The mean nearest-neighbour distance, density and formation energy shown in the table for 10 crystals of space group Cm are not measured but computed, using r2SCAN+SOC as implemented in the unnamed plane-wave code. The mean atomic mass requires no calculation of the crystal at all, since it follows from the formula.

```
crystal,mean nearest-neighbour distance (Å),mean atomic mass (u),density (g/cm³),formation energy (eV/atom)
TaNbBi2,2.8678,173.0,12.54,0.4430
HgCdSe2,2.6581,117.7,6.73,-0.5150
ZnCd2HgSe4,2.5564,100.8,6.13,-0.6430
Zn3In3As2PTe3,2.5033,92.0,5.44,-0.4638
TaNbP2,2.5313,84.0,8.80,-1.0639
Zr4Si3Ge5,2.6340,67.7,6.36,-0.6281
VAlMoGe3,2.6413,65.3,7.35,-0.1246
ZnCu2SiSeS3,2.2275,49.5,4.41,-0.6360
CaCu2SiSeS3,2.2642,46.3,3.78,-0.9675
BeCu2SiSeS3,2.1938,42.4,4.07,-0.6549
```

If we order the crystals by mean nearest-neighbour distance, we see that those with a larger mean nearest-neighbour distance mostly also have a higher density, though not in every case. HgCdSe2 and TaNbP2 run against this tendency. HgCdSe2 has the larger mean nearest-neighbour distance (2.6581 Å against 2.5313 Å), while its density of 6.73 g/cm³ is lower than the 8.80 g/cm³ of TaNbP2. The two ends of the table in mean nearest-neighbour distance are TaNbBi2, with 2.8678 Å, and BeCu2SiSeS3, with 2.1938 Å, the former having the largest mean nearest-neighbour distance and the latter the smallest mean nearest-neighbour distance.